I ran PBE calculations in VASP 6.6.1 for 18 crystals that contain germanium. The table gives their minimum direct gaps. The structures were not relaxed with the method used here. That step was done with rVV10. The mean atomic mass column comes straight from the formula, not from any calculation.

```
crystal       structure  minimum direct gap (eV)  mean atomic mass (u)
GeSn3O4              Cm                     1.65                    62
GePb3O4              Cm                     1.54                    95
GeSnS2           Pmn2_1                     1.21                    64
Ge2SeS           Pmn2_1                     1.16                    64
Sc2Ge2S5          P-3m1                     1.02                    44
ScInGeS4            R3m                     1.01                    52
Y2Ge2Te5          P-3m1                     0.91                   107
Sc2Ge2Te5         P-3m1                     0.84                    97
Sc2Ge2Se5         P-3m1                     0.82                    70
Ga2Ge2O5          P-3m1                     0.81                    41
InGe2SbS5          P3m1                     0.77                    60
Zn3GeO4             R3m                     0.76                    42
Ge4TeSe2S            Pm                     0.75                    76
Ge2Sn2TeSe2S         Pm                     0.73                    88
InGe2SbSe5         P3m1                     0.60                    86
Ge2Pb2TeSe2S         Pm                     0.52                   110
ScGeSbS4            R3m                     0.39                    53
GeSnTe2          Pmn2_1                     0.39                   112
```

Moving one element down its group, we get Sc2Ge2S5 1.02 eV, Sc2Ge2Se5 0.82 eV, Sc2Ge2Te5 0.84 eV. The minimum direct gap neither rises nor falls throughout. Sorting by mean atomic mass doesn't bring the minimum direct gap into any clear order. One limit applies to the whole list. The calculations do not show whether the crystals can be made, and some are only on paper.